**Distance to the site's neighbours and density of states near the Fermi level of point defects in crystals that contain tantalum**

This memo covers 10 point defects in crystals that contain tantalum. Their distance to the site's neighbours and density of states near the Fermi level come from PBE calculations run in VASP and are given in the table that follows.

```
crystal     crystal structure                                             defect  mean distance to neighbours (Å)  DOS within 0.4 eV of the Fermi level (states/eV per atom)
TaNbCN                   P3m1  11.1% F, −2.4% biaxial strain in the (0001) plane                           2.4255                                                      0.507
Ta4NbC5                I4/mmm                                              10% N                           2.2561                                                      0.331
Zr3Hf2TaN6               P3m1                                             25% Nb                           2.2372                                                      0.330
Ta3NbC4                 P-6m2                          O-doped, cell of 32 atoms                           2.2265                                                      0.441
TaNb3Al12                Pmmm                                           8.33% Ge                           2.8502                                                      0.248
TaNbC                    P3m1                                           16.7% Hf                           2.2636                                                      0.419
TaPt4MoSi6                 Pm                         As-doped, cell of 24 atoms                           2.6757                                                      0.244
TaNbP2                  P-6m2                         Hf-doped, cell of 36 atoms                           2.5878                                                      0.300
Ta                        bcc                                           6.25% Hf                           2.9268                                                      1.352
Ta3NbN4                    Pm                                           8.33% Zr                           2.1972                                                      0.316
```

No clear trend links density of states near the Fermi level to distance to the site's neighbours in this set of crystals. Splitting the table by whether the crystals contain carbon gives a mean distance to the site's neighbours of 2.2929 Å for those 4 crystals and 2.5792 Å for the rest.